Using HSE06 in VASP, we computed the maximum atomic spin moment and gap between filled and empty levels of 7 point defects in crystals that contain aluminium. The table summarizes what came out. Before these calculations, all structures had been relaxed with PBEsol.

| crystal | crystal structure | defect | max. spin moment of an atom (μB) | gap between filled and empty levels (eV) |
|---|---|---|---|---|
| LaAlO3 | R-3c | Eu-doped, cell of 40 atoms | 5.9 | 1.9 |
| Al2CoO4 | spinel | Zn-doped, cell of 28 atoms | 2.7 | 5.0 |
| GaAlN2 | P3m1 | Ga vacancy (site 2 of 2), cell of 31 atoms | 0.5 | 0.9 |
| AlInCu2O4 | P-6m2 | 12.5% N | 0.4 | 0.0 |
| AlN | Cmc2_1 | 12.5% Cd, +3% biaxial strain in the (10-10) plane | 0.2 | 0.0 |
| GaAlP2 | R3m | Al-on-P antisite (next to 1 Al and 3 Ga), cell of 28 atoms | 0.2 | 0.0 |
| AlP | wurtzite | Pb-doped, cell of 36 atoms | 0.1 | 0.2 |

Averaged over the 3 crystals that contain oxygen, the gap between filled and empty levels is 2.3 eV, compared with 0.3 eV for the remaining crystals. In most rows, a larger gap between filled and empty levels is paired with a larger maximum atomic spin moment. Treat this as a tendency, not a rule. Pb-doped AlP and AlInCu2O4 with 12.5% N go against this tendency. The gap between filled and empty levels of Pb-doped AlP (0.2 eV) is larger than that of AlInCu2O4 with 12.5% N (0.0 eV), yet its maximum atomic spin moment (0.1 μB) is smaller than the maximum atomic spin moment of AlInCu2O4 with 12.5% N (0.4 μB).